## Exercise: minimum direct gaps for a set of crystals of space group P3m1

For this exercise, the minimum direct gaps of 11 crystals of space group P3m1 were calculated with PBE0@PBE, using GPAW 26.7.0, and collected in the table below. The calculations started from structures that had been relaxed with PBEsol. The mean atomic mass needed no calculation of the kind described above, since it followed from the formula alone.

```
crystal      minimum direct gap (eV)  mean atomic mass (u)
ZrSi3C4                        1.707                  27.9
ZnBeS2                         5.235                  34.6
Si5PbC6                        2.628                  35.0
AlGa5N6                        4.143                  38.3
HfSi3C4                        2.256                  38.8
AlGa5P6                        2.907                  46.8
Cd4SiGeO8                      3.431                  48.5
MgZnSe2                        3.389                  61.9
Al3Sb2As                       1.735                  66.6
AlGa5As6                       1.986                  68.8
MgZn2Cd3Te6                    2.439                 104.8
```

- Reading down the column, we found the largest minimum direct gap for ZnBeS2 (5.235 eV) and the smallest minimum direct gap for ZrSi3C4 (1.707 eV).
- Knowing the minimum direct gap of a crystal in this set did not tell us much about its mean atomic mass.
- For ZrSi3C4 and Al3Sb2As, the minimum direct gap hardly differed (1.707 eV against 1.735 eV), yet the mean atomic mass was 27.9 u for the first and 66.6 u for the second.
- Along the series AlGa5N6 4.143 eV, AlGa5P6 2.907 eV, AlGa5As6 1.986 eV, where one element moved down its group, the minimum direct gap dropped steadily.